For 10 crystals of four elements, we calculated the net spin moment per atom and degree of spin polarisation near the Fermi level with optB88-vdW in SIESTA, and the results are listed in the table. The crystal structures were relaxed beforehand with a different method, rev-vdW-DF2. The mean atomic mass in the table is not a calculated result. It follows directly from the chemical formula.

| crystal | structure | mean atomic mass (u) | net moment per atom (μB) | degree of spin polarisation (%) |
|---|---|---|---|---|
| FeBiSbTe4 | R3m | 128 | 0.6 | 70.0 |
| VWTe3Se | P3m1 | 116 | 0.1 | 47.3 |
| Cr2PtTe4Se2 | P3m1 | 107 | 0.6 | 37.8 |
| Cr2SeI2O | Pmm2 | 75 | 1.0 | 96.6 |
| FeBiSO2 | Pmm2 | 66 | 0.7 | 19.6 |
| MnMoAs2Cl2 | Cm | 62 | 0.4 | 4.4 |
| VMoSe2S2 | P-6m2 | 61 | 0.1 | 46.9 |
| FeSbSO2 | Pmm2 | 48 | 0.6 | 6.6 |
| FeAsSO2 | Pmm2 | 39 | 0.6 | 33.2 |
| MnFeP2S6 | C2 | 37 | 0.8 | 7.7 |

Knowing the mean atomic mass of a crystal here tells you little about its net spin moment per atom.